Calculated band gap, electron affinity and ionisation energy for sheets that contain sulfur

Each row of the table is one of 8 sheets that contain sulfur, and the columns give the band gap, electron affinity and ionisation energy. All values come from calculations with TPSS, run in VASP. All crystal structures in this set come from an earlier relaxation with PBE+D3(BJ).

| crystal | form | band gap (eV) | electron affinity (eV) | ionisation energy (eV) |
|---|---|---|---|---|
| WMoS4 | single layer | 1.8 | 4.037 | 5.9 |
| WSeS | single layer | 1.7 | 3.687 | 5.4 |
| SnS2 | 4 layers | 1.4 | 5.319 | 6.7 |
| In2SeS | 2 layers | 1.3 | 4.465 | 5.8 |
| ZrHf2S6 | 2 layers | 1.1 | 5.289 | 6.4 |
| MoS2 | 3 layers | 1.0 | 4.315 | 5.3 |
| SnSeS | single layer | 1.0 | 5.181 | 6.2 |
| ZrSnS4 | 2 layers | 0.3 | 6.351 | 6.6 |

The largest electron affinity in the table belongs to ZrSnS4, at 6.351 eV. The smallest belongs to WSeS, at 3.687 eV. Crystals with a higher ionisation energy mostly have a larger electron affinity as well, though not in every case. Compare WMoS4 with In2SeS. Although WMoS4 has the higher ionisation energy (5.9 eV, against 5.8 eV for In2SeS), its electron affinity of 4.037 eV is smaller than the 4.465 eV of In2SeS.